## Young's modulus, mean nearest-neighbour distance and bulk modulus in crystals that contain silicon

The table below lists the Young's modulus, mean nearest-neighbour distance and bulk modulus of 10 crystals that contain silicon. I calculated all values with MACE-MPA-0 in MACE.

```
crystal       structure  Young's modulus (GPa)  mean nearest-neighbour distance (Å)  bulk modulus (GPa)
TaMoSi2Ge2         Amm2                    315                                 2.67              181.91
SiGe          NiAs type                     59                                 2.64               76.57
ZrW3Si4Ge            Cm                    226                                 2.60              186.29
Ti3MoSi2           Fmm2                    240                                 2.56              186.66
NiAu2PdSi4           Pm                     90                                 2.43              120.17
NiPd2Ir5Si8          Cm                    218                                 2.39              183.82
Hf6AlSiC4         P-6m2                    302                                 2.37              187.42
MgSiAsP      I2_12_12_1                     72                                 2.37               75.88
Ni5Pd2IrSi8          Cm                    186                                 2.33              162.41
GeSiC2           P4/mmm                    329                                 2.13              185.98
```

The mean nearest-neighbour distance tells me little about the Young's modulus here. The two do not seem to be related in any clear way. I find NiPd2Ir5Si8 and MgSiAsP close in mean nearest-neighbour distance (2.39 Å and 2.37 Å) but well apart in Young's modulus (218 GPa and 72 GPa).